Calculated values of the Poisson's ratio and volume per atom for 18 crystals that contain lithium are summarized below. The calculations used r2SCAN as implemented in the unnamed plane-wave code.

```
crystal                Poisson's ratio  volume per atom (Å³)
Li8GeO6 (P6_3cm)                 0.217                   9.2
Li4Zn4AsP3 (P-43m)               0.182                  15.9
LiCoIrSi (P3m1)                  0.251                  11.1
LiAl3 (Cu3Au type)               0.222                  16.0
Li2PtO2 (Immm)                   0.298                  10.4
Ba2SrCaLi4Bi4 (C2/m)             0.195                  30.4
LiSc2Rh (Heusler)                0.361                  17.5
Li3VS4 (P-43m)                   0.276                  26.1
CsLiMoO4 (F-43m)                 0.333                  21.3
LiMgC12 (P6/mmm)                 0.207                   8.6
LiNi8 (I4/mmm)                   0.280                  10.6
LiRhO2 (R-3m)                    0.314                   9.4
LiIn2BiS2 (I-4m2)                0.311                  27.3
CaLi (CsCl type)                 0.281                  32.1
NaLi2Lu3Rh3Sb3 (Imm2)            0.284                  17.9
Li2In (Cmcm)                     0.216                  18.6
Li2PtSb (F-43m)                  0.334                  15.7
LiTaNbAgO6 (R3)                  0.299                  11.6
```

The values of the volume per atom span a range between LiMgC12, at 8.6 Å³, and CaLi, at 32.1 Å³. The data give no clear sign that the volume per atom depends on the Poisson's ratio. A mean volume per atom of 12.4 Å³ is found for the 5 crystals that contain oxygen, compared with 19.1 Å³ for the rest. Although the Poisson's ratio of CaLi (0.281) is close to that of NaLi2Lu3Rh3Sb3 (0.284), their volumes per atom differ clearly, at 32.1 Å³ and 17.9 Å³. These results do not indicate whether the crystals can all be made. Some of them have so far existed only on paper.